Using GPAW and HSE06@PBE, we obtained the band gaps of 12 crystals of space group Pnnm, listed in the table that follows. The crystal structures had been relaxed with PBEsol before these calculations. Unlike the calculated values, the mean atomic mass comes from the formula rather than from the calculations.

| crystal | mean atomic mass (u) | band gap (eV) |
|---|---|---|
| MgBe2B2O6 | 14.5 | 8.137 |
| AlHO2 | 15.0 | 7.981 |
| Mg3B2O6 | 17.3 | 7.296 |
| Al2SiO5 | 20.3 | 6.778 |
| ZnCl2 | 45.4 | 4.704 |
| GaS | 50.9 | 2.970 |
| CdCl2 | 61.1 | 4.024 |
| CaBr2 | 66.6 | 5.966 |
| InS | 73.4 | 1.522 |
| RuAs2 | 83.6 | 0.938 |
| CaI2 | 98.0 | 4.622 |
| RuTe2 | 118.8 | 1.004 |

On the whole, the band gap falls as the mean atomic mass rises. One exception is given by CaBr2 and GaS: the mean atomic mass is higher for CaBr2 (66.6 u) than for GaS (50.9 u), while the band gap is larger for CaBr2 (5.966 eV) than for GaS (2.970 eV). The band gap ranges from 0.938 eV for RuAs2 to 8.137 eV for MgBe2B2O6.